**Crystals of space group Im-3m compared by volume per atom and density**

The volume per atom and density of 8 crystals of space group Im-3m were calculated with PBE, using VASP 6.6.1, and are collected in the table.

| crystal | volume per atom (Å³) | density (g/cm³) |
|---|---|---|
| Pr4Hg | 38.77 | 6.5 |
| Si6Sn | 30.31 | 2.2 |
| Ag4Cl | 23.64 | 6.6 |
| RbIr3 | 19.82 | 13.9 |
| Ti4Ru | 19.66 | 4.9 |
| AuPd3 | 18.57 | 11.5 |
| Na3F4 | 12.80 | 2.7 |
| NbC4 | 11.92 | 3.9 |

The highest density belongs to RbIr3 (13.9 g/cm³) and the lowest to Si6Sn (2.2 g/cm³). In this table the volume per atom and the density show no clear relation.

Recall that density equals mean atomic mass divided by volume per atom. For masses in u and volumes in Å³ the conversion factor to g/cm³ is 1.6605. The volume per atom hardly differs between RbIr3 and Ti4Ru (19.82 Å³, 19.66 Å³), while the density does: 13.9 g/cm³ against 4.9 g/cm³.